# Computed mean nearest-neighbour distance and surface energy of films that contain aluminium

The following table reports calculated values of the mean nearest-neighbour distance and surface energy for 9 films that contain aluminium, obtained at the PET-MAD-S 1.6 level in UPET 0.3.1.

\begin{tabular}{lrrrr}
\hline
crystal & crystal structure & film & mean nearest-neighbour distance (Å) & surface energy (J/m²) \\
\hline
AlIn6(100) & C2/m & 17.5 Å & 3.070 & 0.4 \\
Al2In(10-10) & CdI2 type & 8.0 Å & 2.771 & 0.6 \\
AlCu(11-20) & R-3m & 4.1 Å & 2.548 & 1.5 \\
LiAl2Rh(110) & Heusler & 8.5 Å & 2.532 & 1.4 \\
Al3Ru2(001) & I4/mmm & 7.2 Å & 2.521 & 1.5 \\
GaAlAs2(110) & Pmn2\_1 & 3.6 Å & 2.420 & 1.0 \\
AlGaIn2P4(010) & Cm & 8.0 Å & 2.389 & 0.8 \\
Sc2AlGaN4(11-20) & P3m1 & 8.3 Å & 1.937 & 1.6 \\
GaAlN2(010) & Pmc2\_1 & 10.9 Å & 1.865 & 1.9 \\
\hline
\end{tabular}

Taken together, the entries show the mean nearest-neighbour distance falling as the surface energy grows in most cases, so that a higher surface energy mostly goes with a smaller mean nearest-neighbour distance. A counterexample is provided by AlCu(11-20), whose surface energy is higher than that of AlGaIn2P4(010) (1.5 J/m² against 0.8 J/m²) while its mean nearest-neighbour distance is larger (2.548 Å against 2.389 Å).

A mean surface energy of 0.6 J/m² is found for the 3 crystals that contain indium, whereas the others reach an average of 1.5 J/m². The surface energy spans the range from 0.4 J/m² for AlIn6(100) to 1.9 J/m² for GaAlN2(010).